**Summary of elastic constant C12, Young's modulus and Poisson's ratio for crystals that contain cadmium**

The table below gives the calculated elastic constant C12, Young's modulus and Poisson's ratio of 7 crystals that contain cadmium, obtained with PBEsol in Quantum ESPRESSO.

| crystal | C12 (GPa) | Young's modulus (GPa) | Poisson's ratio |
|---|---|---|---|
| LiCdN (half-Heusler) | 47 | 81.03 | 0.362 |
| Cd4TeS3 (P3m1) | 47 | 42.05 | 0.370 |
| CdS (rock salt) | 54 | 99.80 | 0.303 |
| CdZnS2 (P-4m2) | 39 | 64.82 | 0.346 |
| InCdSbS (R3m) | 35 | 48.02 | 0.334 |
| Ta2Cd2O7 (Fd-3m) | 114 | 223.59 | 0.278 |
| ZnIn4CdO8 (F-43m) | 120 | 135.44 | 0.344 |

At the top end, Cd4TeS3 reaches a Poisson's ratio of 0.370, and at the bottom end Ta2Cd2O7 has 0.278. On the whole, the Young's modulus is lower where the Poisson's ratio is higher. Not every pair fits. LiCdN has a Poisson's ratio of 0.362 and InCdSbS one of 0.334, yet the Young's modulus of LiCdN (81.03 GPa) is higher than that of InCdSbS (48.02 GPa).